Calculated values, LDA in the unnamed code: mean nearest-neighbour distance, work function, density of states near the Fermi level and surface energy for 10 films with (110) faces, one row per crystal.

| crystal | crystal structure | film | mean nearest-neighbour distance (Å) | work function (eV) | DOS within 0.2 eV of the Fermi level (states/eV per atom) | surface energy (J/m²) |
|---|---|---|---|---|---|---|
| Fe3CoB2(110) | Fmm2 | 3.5 Å | 1.9558 | 4.788 | 0.98 | 3.35 |
| Ti2InAg(110) | P4mm | 4.6 Å | 2.6023 | 4.564 | 1.47 | 1.39 |
| Ni3Sn2Sb2(110) | C2/m | 11.3 Å | 2.4905 | 4.592 | 0.36 | 1.09 |
| NiSiAs(110) | half-Heusler | 9.9 Å | 2.3320 | 4.961 | 0.45 | 0.85 |
| TiAg(110) | P4/nmm | 6.0 Å | 2.7341 | 4.358 | 1.21 | 1.97 |
| Al2CoNi(110) | P4/mmm | 7.9 Å | 2.3883 | 5.028 | 0.58 | 2.14 |
| RuSi(110) | CsCl type | 10.2 Å | 2.4559 | 5.238 | 0.38 | 2.00 |
| LaNiSi(110) | I4_1md | 4.4 Å | 2.3601 | 3.200 | 0.88 | 1.36 |
| FeSi(110) | CsCl type | 17.4 Å | 2.3095 | 5.205 | 0.32 | 2.07 |
| Ti2Ag(110) | I4/mmm | 12.1 Å | 2.7312 | 4.128 | 1.35 | 2.20 |

On the whole the work function falls as the density of states near the Fermi level rises, with some exceptions. Ti2InAg(110) and LaNiSi(110) do not fit the trend: density of states near the Fermi level 1.47 states/eV per atom against 0.88 states/eV per atom, yet work function 4.564 eV against 3.200 eV, so the work function of Ti2InAg(110) is larger. The same kind of break shows up for Al2CoNi(110) and Ni3Sn2Sb2(110). With 0.58 states/eV per atom, Al2CoNi(110) has a higher density of states near the Fermi level than Ni3Sn2Sb2(110) with 0.36 states/eV per atom, but Al2CoNi(110) ends up with the larger work function, 5.028 eV versus 4.592 eV. The work function of RuSi(110), 5.238 eV, is the largest work function here, while that of LaNiSi(110), 3.200 eV, is the smallest work function.